## On the maximum atomic spin moment, formation energy and lattice parameter a of crystals of space group Imma

For 8 crystals of space group Imma, maximum atomic spin moment, formation energy and lattice parameter a were calculated with PBE+U in VASP 6.6.1 and are tabulated below. The mean atomic mass is taken from the formula rather than computed.

| crystal | max. spin moment of an atom (μB) | mean atomic mass (u) | formation energy (eV/atom) | a (Å) |
|---|---|---|---|---|
| CsScMnF6 | 4.67 | 38.53 | -3.62 | 7.70 |
| RbVZnF6 | 1.90 | 35.09 | -3.03 | 7.33 |
| RbVCdF6 | 1.89 | 40.31 | -2.98 | 7.65 |
| VCrFeO4 | 3.72 | 31.83 | -2.22 | 6.11 |
| InNi3F7 | 1.85 | 38.53 | -2.18 | 6.92 |
| RbCoPdF5 | 2.77 | 43.23 | -2.11 | 6.53 |
| MnFeNiO4 | 4.18 | 33.35 | -1.69 | 6.00 |
| MnAgRhO4 | 3.97 | 47.10 | -1.29 | 6.08 |

With 7.70 Å, CsScMnF6 tops the table in lattice parameter a. At the bottom is MnFeNiO4, with 6.00 Å. A higher formation energy mostly goes with a smaller lattice parameter a.

An exception: RbVCdF6 has the higher formation energy (-2.98 eV/atom against -3.03 eV/atom for RbVZnF6) but a larger lattice parameter a (7.65 Å against 7.33 Å). Crystals that contain oxygen (3 in all) average 6.06 Å in lattice parameter a, against 7.23 Å for the remaining ones.